Using Quantum ESPRESSO 7.5, the band gaps were calculated at the rSCAN level for 10 crystals that contain zinc, and the values are summarised in the following table. The crystal structures used in these calculations had previously been relaxed with PBEsol. Mean atomic masses were computed from the chemical formulae and do not depend on the calculations.

\begin{tabular}{lrr}
\hline
crystal & mean atomic mass (u) & band gap (eV) \\
\hline
MgZnO2 (P-6m2) & 30.42 & 1.8 \\
MgZnO2 (P3m1) & 30.42 & 2.3 \\
RbZnF3 (cubic perovskite) & 41.57 & 4.9 \\
ZnCdF4 (Cmmm) & 42.30 & 3.8 \\
ZnS (zinc blende) & 48.72 & 2.7 \\
CdZnS2 (R3m) & 60.48 & 1.8 \\
ZrZn (CsCl type) & 78.30 & 0.0 \\
LaZn (CsCl type) & 102.14 & 0.0 \\
ZnAu (NiAs type) & 131.18 & 0.0 \\
ZnAu (CsCl type) & 131.18 & 0.0 \\
\hline
\end{tabular}

Crystals with a higher mean atomic mass generally have a smaller band gap. The comparison of ZnCdF4 with MgZnO2 (P-6m2) runs counter to this trend. Although ZnCdF4 has the higher mean atomic mass of the two (42.30 u against 30.42 u), its band gap is larger (3.8 eV against 1.8 eV).